Below are 15 crystals of space group R3m that contain oxygen. Their formation energy and band gap were calculated with LAK. The program was VASP.

| crystal | formation energy (eV/atom) | band gap (eV) |
|---|---|---|
| NaSiNO | -0.7136 | 0.398 |
| VWCO | -0.7504 | 0.000 |
| KBrO3 | -0.8034 | 4.129 |
| RbBrO3 | -0.8209 | 4.325 |
| CsBrO3 | -0.8332 | 4.502 |
| NaCNO | -1.1324 | 4.752 |
| In2O3 | -1.9279 | 1.216 |
| Ga2O3 | -2.1182 | 2.729 |
| TiSnPb2O6 | -2.2074 | 3.108 |
| MgZnO2 | -2.3609 | 2.363 |
| ScGaO3 | -2.7477 | 2.685 |
| HfSnO3 | -2.8477 | 3.296 |
| ScInO3 | -2.8718 | 2.867 |
| Al2O3 | -3.2379 | 5.336 |
| LuScO3 | -3.8325 | 3.475 |

Compare the band gap with the formation energy. No clear pattern appears.